### Band gaps, computed for crystals of space group P3m1 that contain nitrogen

SIESTA 5.4.2 calculations with WC supplied the band gaps of the 7 crystals of space group P3m1 that contain nitrogen tabulated below. All structures were first relaxed with PBEsol. Unlike the other columns, the mean atomic mass requires no calculation beyond the formula.

| crystal | mean atomic mass (u) | band gap (eV) |
|---|---|---|
| AlIn3N4 | 53.43 | 0.35 |
| AlGa2In3N6 | 49.58 | 0.37 |
| GaBAsN | 42.37 | 0.00 |
| Sc2InN3 | 41.13 | 1.77 |
| Ga3AlN4 | 36.52 | 2.39 |
| Al2InN3 | 35.13 | 1.29 |
| Al3Ga5N8 | 33.85 | 2.52 |

In this set the band gap is largest for Al3Ga5N8 (2.52 eV) and smallest for GaBAsN (0.00 eV). A larger band gap goes, on the whole, with a lower mean atomic mass. Against the trend, AlIn3N4 combines a larger band gap than GaBAsN (0.35 eV versus 0.00 eV) with a higher mean atomic mass (53.43 u versus 42.37 u).